LDA calculations in GPAW give the Fermi velocity, mean nearest-neighbour distance and density of states near the Fermi level shown below for 6 crystals that contain rhenium. Only the mean atomic mass is not a calculated quantity, as it is set by the formula.

| crystal | mean Fermi velocity (×10⁵ m/s) | mean nearest-neighbour distance (Å) | mean atomic mass (u) | DOS within 0.2 eV of the Fermi level (states/eV per atom) |
|---|---|---|---|---|
| ReO3 (ReO3 type) | 9.1 | 1.851 | 58.55 | 0.21 |
| ReSeS (R3m) | 3.7 | 2.412 | 99.08 | 0.65 |
| Re2W (I4/mmm) | 6.7 | 2.659 | 185.42 | 0.84 |
| TiTaRe2 (Pmmm) | 6.3 | 2.662 | 150.31 | 0.50 |
| ReW3 (R-3m) | 6.7 | 2.693 | 184.43 | 0.71 |
| TaRe2 (I4/mmm) | 6.6 | 2.698 | 184.46 | 0.67 |

Where the density of states near the Fermi level is higher, the mean atomic mass is usually higher too. Compared with TiTaRe2, ReSeS has a higher density of states near the Fermi level (0.65 states/eV per atom, 0.50 states/eV per atom) and still a lower mean atomic mass (99.08 u, 150.31 u). Values of density of states near the Fermi level run from 0.21 states/eV per atom (ReO3) up to 0.84 states/eV per atom (Re2W).